# Lattice parameter a, density and formation energy of crystals of space group Amm2 that contain tin

Listed below are 6 crystals of space group Amm2 that contain tin together with their lattice parameter a, density and formation energy, as obtained from calculations with LDA in the unnamed code.

| crystal | a (Å) | density (g/cm³) | formation energy (eV/atom) |
|---|---|---|---|
| Sr5CaGeSnO2 | 4.974 | 4.9 | -1.68 |
| CaMg5GeSnO2 | 4.248 | 4.0 | -1.31 |
| Ba2GeSn5 | 5.259 | 6.8 | -0.52 |
| Cu3Au3Sn2 | 4.239 | 13.1 | -0.01 |
| CaGeSnPb5O2 | 5.046 | 9.3 | -0.62 |
| Ba2Ge5Sn | 5.115 | 6.3 | -0.44 |

The density and the formation energy show a broad tendency to go together. Crystals with a higher density mostly also have a higher formation energy. A counterexample is provided by CaGeSnPb5O2 and Ba2Ge5Sn. The former has the higher density, 9.3 g/cm³ as opposed to 6.3 g/cm³, but the lower formation energy, -0.62 eV/atom as opposed to -0.44 eV/atom. Among the entries, Cu3Au3Sn2 has the highest density, at 13.1 g/cm³, and CaMg5GeSnO2 has the lowest density, at 4.0 g/cm³.